### Minimum direct gaps across a set of crystals of three elements

Using Quantum ESPRESSO 7.5 at the PBE level, we computed the minimum direct gaps of 10 crystals of three elements. The table collects these results. Before the calculations, all structures were relaxed with a different method, r2SCAN. The mean atomic mass is included for comparison. It is taken from the formula and does not depend on the calculations.

```
crystal           mean atomic mass (u)  minimum direct gap (eV)
KAgBr2 (P-3m1)                      77                    2.366
TaAgO3 (R-3c)                       67                    2.045
Hf3Si3N8 (C2)                       52                    1.934
AlInP2 (Pmn2_1)                     51                    1.514
Ge5SnN8 (R-3m)                      42                    1.380
AlIn2P3 (Imm2)                      58                    1.294
K2PdBr4 (P4/mmm)                    72                    1.170
Na3SbSe4 (I-43m)                    63                    1.069
ZrGe5N8 (R-3m)                      40                    0.862
PdPbS2 (Imma)                       94                    0.244
```

For these crystals, the mean atomic mass and the minimum direct gap appear to vary independently of each other. The minimum direct gap is largest for KAgBr2, at 2.366 eV, and smallest for PdPbS2, at 0.244 eV.